Below are the linear thermal expansion coefficient at 300 K and Young's modulus of 16 crystals that contain boron. All values come from PBEsol calculations run in VASP.

\begin{tabular}{lrr}
\hline
crystal & linear thermal expansion at 300 K (×10⁻⁶/K) & Young's modulus (GPa) \\
\hline
FeW2B2 (Immm) & 5 & 538.30 \\
Al5BN6 (P31m) & 3 & 335.59 \\
Ti2AlB6 (R-3m) & 6 & 505.61 \\
In3BN4 (P-43m) & 4 & 207.39 \\
ZrV2B6 (R-3m) & 6 & 528.09 \\
In2BP3 (I-4m2) & 5 & 104.11 \\
NiB (Cmcm) & 8 & 308.32 \\
YCo3B2 (P6/mmm) & 8 & 331.35 \\
B4As3N (P-43m) & 4 & 344.19 \\
AlB2P3 (Imm2) & 3 & 225.14 \\
TiB (rock salt) & 6 & 218.21 \\
GaBO3 (R-3c) & 6 & 273.25 \\
YSc3B8 (P6/mmm) & 6 & 423.96 \\
HfAl3B8 (P6/mmm) & 9 & 304.89 \\
YZr3B8 (P6/mmm) & 5 & 508.46 \\
YScB4 (Pmmm) & 6 & 396.73 \\
\hline
\end{tabular}

Here the Young's modulus shows no consistent relation to the linear thermal expansion coefficient at 300 K. Of all entries, FeW2B2 has the highest Young's modulus (538.30 GPa) and In2BP3 the lowest (104.11 GPa).